Table of maximum atomic spin moment and maximum gap near the Fermi level for point defects in crystals that contain oxygen

Below are the maximum atomic spin moment and maximum gap near the Fermi level of 11 point defects in crystals that contain oxygen. All values come from calculations with HSEsol in VASP. All crystal structures had first been relaxed with r2SCAN, and the calculations start from these.

\begin{tabular}{lrrrr}
\hline
crystal & crystal structure & defect & max. spin moment of an atom (μB) & max. gap near the Fermi level (eV) \\
\hline
HfTi3O8 & C222 & O vacancy (site 1 of 3), cell of 35 atoms & 0.00 & 2.882 \\
Na3ClO & Pm-3m & Cl vacancy, cell of 39 atoms & 0.01 & 2.102 \\
Ca3GeO & Pm-3m & Cl-doped, cell of 40 atoms & 0.01 & 0.231 \\
ZrO2 & P4\_2/nmc & Y-doped, cell of 24 atoms & 0.08 & 5.323 \\
SiCO4 & I4\_1md & P-doped, cell of 24 atoms & 0.27 & 2.126 \\
BaHf2PbO6 & Pmm2 & 16.7\% N & 0.58 & 1.122 \\
ScInO3 & R-3 & Sc vacancy, cell of 39 atoms & 0.64 & 2.620 \\
SiGeO4 & P-42\_1m & Si vacancy, cell of 23 atoms & 0.66 & 2.901 \\
Sc2GaInO6 & R3 & Sc vacancy (site 2 of 2), cell of 39 atoms & 0.69 & 2.667 \\
Ti2GaCuO6 & R3 & Mn-doped, cell of 40 atoms & 4.52 & 1.708 \\
MnWO4 & P2/c & O vacancy (next to 1 Mn and 2 W), cell of 23 atoms & 4.55 & 1.586 \\
\hline
\end{tabular}

The maximum atomic spin moment does not rise or fall with the maximum gap near the Fermi level in any consistent manner here. Of the crystals in the table, the O vacancy in MnWO4 has the largest maximum atomic spin moment (4.55 μB) and the O vacancy in HfTi3O8 has the smallest maximum atomic spin moment (0.00 μB).